**Computed band gap and density of crystals that contain nitrogen**

Using r2SCAN+D3(BJ) within the unnamed code, we calculated the band gap and density of 8 crystals that contain nitrogen. The results are collected in the table. The mean atomic mass is fixed by the chemical formula and therefore does not depend on the calculations.

```
crystal     structure  mean atomic mass (u)  band gap (eV)  density (g/cm³)
MoN          P6_3/mmc                  55.0           0.00             9.23
Al2Ga3InN6       C2/m                  38.5           1.98             6.73
GaInAsN            Cm                  68.4           0.00             6.17
Sc4InN5          C2/m                  36.5           1.10             5.27
AgCNO          P2_1/m                  37.5           3.36             4.38
Sc3B5N8          P3m1                  18.8           0.00             3.11
Al2PN             R3m                  24.7           0.00             2.77
B2PN             Amm2                  16.7           1.13             2.21
```

A comparison of the mean atomic mass with the band gap yields no discernible pattern across this set.